Crystals that contain boron: net spin moment per atom, volume per atom and band gap on the k-point mesh

For this exercise, 8 crystals that contain boron were calculated with PBE+U in VASP, and the table gives their net spin moment per atom, volume per atom and band gap on the k-point mesh. Gaps under 0.1 eV are given as zero.

```
crystal     structure  net moment per atom (μB)  volume per atom (Å³)  gap on the k-point mesh (eV)
Sr2FeB6O12        P-1                      0.19                  11.3                          3.91
Ba2FeB2O6      P2_1/c                      0.36                  14.6                          3.48
Co4B3BiO10         Cm                      0.00                  11.2                          2.37
LaMnBO5          P3_1                      0.38                  12.5                          0.92
EuPt6B4         P-3m1                      0.63                  15.9                          0.00
Gd5Si2B8       P4/mbm                      2.39                  14.6                          0.00
GdGa4Fe9B      I4/mcm                      0.62                  13.6                          0.00
Eu5Ge3B      P6_3/mcm                      4.07                  28.2                          0.00
```

The largest volume per atom in the table is that of Eu5Ge3B, at 28.2 Å³. At the other end stands Co4B3BiO10, with 11.2 Å³. As a rule, the net spin moment per atom and the volume per atom rise together here, although the rule need not hold for every pair.

Not every pair follows this. Although GdGa4Fe9B has a larger net spin moment per atom than Ba2FeB2O6 (0.62 μB against 0.36 μB), its volume per atom is smaller (13.6 Å³ against 14.6 Å³). If we separate the 4 crystals that contain oxygen from the rest, the mean volume per atom is 12.4 Å³ for the first group and 18.1 Å³ for the second.